Computed mean nearest-neighbour distance and minimum direct gap across films with (110) faces

Set: 10 films with (110) faces. Quantities: mean nearest-neighbour distance and minimum direct gap. Source: LDA calculations in the unnamed plane-wave code.

| crystal | crystal structure | film | mean nearest-neighbour distance (Å) | minimum direct gap (eV) |
|---|---|---|---|---|
| BN(110) | zinc blende | 11.5 Å | 1.52 | 2.9 |
| Li2SiO3(110) | Cmc2_1 | 9.2 Å | 1.67 | 4.6 |
| MgV2O6(110) | C2/m | 6.4 Å | 1.72 | 2.7 |
| AlN(110) | zinc blende | 9.2 Å | 1.83 | 3.0 |
| TiO2(110) | rutile | 9.6 Å | 1.87 | 1.5 |
| SiS2(110) | I-42d | 9.5 Å | 2.07 | 2.3 |
| AlAgTe2(110) | I-42d | 11.0 Å | 2.60 | 1.5 |
| InSb(110) | – | 14 Å, Sb at the surface | 2.78 | 0.5 |
| PbTe(110) | rock salt | 4.5 Å | 2.98 | 1.1 |
| K3Sb(110) | Fm-3m | 8.7 Å | 3.38 | 0.3 |

A larger mean nearest-neighbour distance usually goes with a smaller minimum direct gap in this table. Not all pairs follow the trend. Li2SiO3(110) has a larger mean nearest-neighbour distance than BN(110) (1.67 Å vs. 1.52 Å). Its minimum direct gap is larger, though: 4.6 eV vs. 2.9 eV. The mean nearest-neighbour distance spans from 1.52 Å for BN(110) to 3.38 Å for K3Sb(110).